We calculated the band gap, mean nearest-neighbour distance and electron affinity of 9 films with (100) faces with LDA, using VASP 6.6.1, and collected the results in this table.

```json
[
  {"crystal": "ZrTiO4(100)", "crystal structure": "I-4m2", "film": "3.9 Å", "band gap (eV)": 3.6, "mean nearest-neighbour distance (Å)": 1.887, "electron affinity (eV)": 3.85},
  {"crystal": "Ba2Cu2O3(100)", "crystal structure": "–", "film": "13 Å, Ba at the surface", "band gap (eV)": 1.7, "mean nearest-neighbour distance (Å)": 1.958, "electron affinity (eV)": 1.92},
  {"crystal": "SnO2(100)", "crystal structure": "I4_1/amd", "film": "8.0 Å", "band gap (eV)": 1.6, "mean nearest-neighbour distance (Å)": 1.998, "electron affinity (eV)": 5.58},
  {"crystal": "HfO2(100)", "crystal structure": "–", "film": "9 Å, Hf at the surface", "band gap (eV)": 3.3, "mean nearest-neighbour distance (Å)": 2.032, "electron affinity (eV)": 2.12},
  {"crystal": "LaLuO3(100)", "crystal structure": "Pnma", "film": "5.9 Å", "band gap (eV)": 3.0, "mean nearest-neighbour distance (Å)": 2.124, "electron affinity (eV)": 2.54},
  {"crystal": "Zn4CdSe5(100)", "crystal structure": "I-4m2", "film": "8.0 Å", "band gap (eV)": 1.6, "mean nearest-neighbour distance (Å)": 2.397, "electron affinity (eV)": 4.16},
  {"crystal": "GaIn2As3(100)", "crystal structure": "I-4m2", "film": "8.3 Å", "band gap (eV)": 0.8, "mean nearest-neighbour distance (Å)": 2.516, "electron affinity (eV)": 4.25},
  {"crystal": "GaTlSe2(100)", "crystal structure": "I4/mcm", "film": "3.9 Å", "band gap (eV)": 0.9, "mean nearest-neighbour distance (Å)": 2.604, "electron affinity (eV)": 4.80},
  {"crystal": "GaInSb2(100)", "crystal structure": "Pmn2_1", "film": "8.8 Å", "band gap (eV)": 0.9, "mean nearest-neighbour distance (Å)": 2.654, "electron affinity (eV)": 4.06}
]
```

The band gap and the electron affinity mostly move in opposite directions, so a larger band gap usually means a smaller electron affinity. ZrTiO4(100) doesn't follow this tendency: its band gap is larger than that of Ba2Cu2O3(100) (3.6 eV against 1.7 eV), yet its electron affinity is larger (3.85 eV against 1.92 eV).